Calculations with PBE, performed in SIESTA, yield the lattice parameter b, formation energy and lattice parameter a of the 13 crystals of space group P2 listed below.

| crystal | b (Å) | formation energy (eV/atom) | a (Å) |
|---|---|---|---|
| SiGe2SnO8 | 5.474 | -1.74 | 4.445 |
| ZnCuW2O8 | 5.837 | -1.77 | 4.713 |
| Sc2TaNbO8 | 5.741 | -3.21 | 4.842 |
| LaLuTa2O8 | 5.663 | -3.25 | 5.224 |
| CdCuW2O8 | 5.987 | -1.72 | 4.897 |
| ZrHf2MoO8 | 5.679 | -3.09 | 5.675 |
| LaScSi2Ge2 | 5.659 | -0.44 | 5.674 |
| MgCuW2O8 | 5.797 | -2.02 | 4.720 |
| SiGePbO6 | 5.925 | -1.40 | 5.417 |
| SiGeSnO6 | 6.050 | -1.65 | 5.453 |
| CdHgW2O8 | 6.024 | -1.78 | 5.146 |
| LaYTa2O8 | 5.657 | -3.31 | 5.250 |
| AlAgMo2O8 | 5.813 | -1.91 | 4.729 |

With respect to the lattice parameter a, the extremes are ZrHf2MoO8 at 5.675 Å and SiGe2SnO8 at 4.445 Å. A relation between the formation energy and the lattice parameter a is not apparent from these data. Averaged over the 3 crystals that contain copper, the lattice parameter a is 4.777 Å, compared with 5.186 Å for the others.